Surface energy, ionisation energy and mean nearest-neighbour distance computed for films with (100) faces

CP2K was used to calculate surface energy, ionisation energy and mean nearest-neighbour distance at the LDA level for 9 films with (100) faces, and the table reports the values obtained.

```
crystal          crystal structure    film  surface energy (J/m²)  ionisation energy (eV)  mean nearest-neighbour distance (Å)
Sc2GeTe3Se(100)               Imm2   8.6 Å                    0.4                    4.82                                2.659
SnPb2S3(100)                  Immm   8.3 Å                    0.4                    4.64                                2.638
CaZnBiF(100)                P4/nmm   8.4 Å                    0.6                    2.92                                2.427
Ga2BSb2As(100)                Imm2   7.9 Å                    0.6                    4.57                                2.251
TiSiO4(100)                   Cmmm   6.3 Å                    0.9                    8.14                                1.740
Al2O3(100)                    C2/m  11.6 Å                    0.9                    7.16                                1.772
SiGeO4(100)                P-42_1m   6.5 Å                    1.5                    8.87                                1.748
LaAlO3(100)                 I4/mcm  10.8 Å                    1.7                    6.56                                1.955
ZrO2(100)                 P4_2/nmc   5.4 Å                    2.0                    4.95                                2.060
```

Crystals with a higher ionisation energy mostly have a smaller mean nearest-neighbour distance. The tendency does not hold for Sc2GeTe3Se(100) compared with CaZnBiF(100). Although the ionisation energy of Sc2GeTe3Se(100) is higher (4.82 eV against 2.92 eV), its mean nearest-neighbour distance, 2.659 Å, is larger than the 2.427 Å of CaZnBiF(100).

Of all entries, SiGeO4(100) has the highest ionisation energy, 8.87 eV, and CaZnBiF(100) the lowest, 2.92 eV. For the subset of 5 crystals that contain oxygen, the average ionisation energy is 7.14 eV. The complementary subset averages 4.24 eV.